**Table of shear modulus, elastic constant C11 and longitudinal speed of sound, crystals that contain beryllium**

This table holds shear modulus, elastic constant C11 and longitudinal speed of sound for 6 crystals that contain beryllium, all calculated in the chgnet package at the CHGNet 0.3.0 level.

| crystal | structure | shear modulus (GPa) | C11 (GPa) | longitudinal speed of sound (km/s) |
|---|---|---|---|---|
| MgBe2N2 | P-3m1 | 96.2 | 305.19 | 10.073 |
| Be5Pd | F-43m | 47.9 | 177.13 | 6.196 |
| Be5Pt | F-43m | 46.7 | 208.98 | 5.409 |
| MgBe2As2 | P-3m1 | 12.6 | 116.49 | 5.103 |
| Be5Au | F-43m | 33.6 | 163.88 | 4.861 |
| MgBe2P2 | P-3m1 | 17.7 | 62.57 | 4.070 |

As a rule, the shear modulus is higher in crystals whose elastic constant C11 is higher. Compare Be5Pt and Be5Pd: elastic constant C11 is 208.98 GPa and 177.13 GPa, shear modulus is 46.7 GPa and 47.9 GPa. So Be5Pt has the higher elastic constant C11 but the lower shear modulus.